The following table holds results for 10 point defects in crystals that contain zinc, namely their distance to the site's neighbours, maximum gap near the Fermi level and change in volume per atom. These were computed with PBE in VASP.

| crystal | crystal structure | defect | mean distance to neighbours (Å) | max. gap near the Fermi level (eV) | change in volume (%) |
|---|---|---|---|---|---|
| MgZn3CdSe5 | R3m | 6.67% N | 2.0029 | 0.925 | −4.29 |
| MgZnO2 | P3m1 | 8.33% N, +0.8% biaxial strain in the (0001) plane | 2.0342 | 1.457 | 1.01 |
| Mg3Zn5O8 | Imm2 | Cd-doped, cell of 32 atoms | 2.1964 | 1.272 | 2.23 |
| Mg2Zn3O5 | R3m | F-doped, cell of 30 atoms | 2.2188 | 1.045 | 2.13 |
| Mg5Zn2O7 | I4/mmm | 20% Ga | 2.2221 | 0.389 | 4.42 |
| Ca4ZnO5 | I4/m | 25% Ga | 2.4210 | 1.131 | −0.24 |
| Zn2SeS | P3m1 | Fe-doped, +3% biaxial strain in the (0001) plane, cell of 36 atoms | 2.4304 | 0.784 | −0.16 |
| Mg2Zn4SeS5 | P3m1 | As-doped, cell of 36 atoms | 2.5381 | 1.404 | 1.10 |
| ZnTe | zinc blende | Sb-doped, cell of 32 atoms | 2.6038 | 0.994 | −0.22 |
| ZnCdTe2 | P-4m2 | Hg-doped, cell of 32 atoms | 2.8592 | 0.618 | 0.08 |

Of the crystals in the table, Mg5Zn2O7 with 20% Ga has the largest change in volume per atom, at 4.42 %, and MgZn3CdSe5 with 6.67% N has the smallest, at −4.29 %. For these crystals, the change in volume per atom does not follow the distance to the site's neighbours in any clear way. Compare MgZn3CdSe5 with 6.67% N and MgZnO2 with 8.33% N: the distance to the site's neighbours is nearly equal (2.0029 Å and 2.0342 Å), yet the change in volume per atom differs clearly (−4.29 % and 1.01 %). Taken together, the 5 crystals in the table that contain oxygen have a mean change in volume per atom of 1.91 %. For the other crystals, the mean is −0.70 %.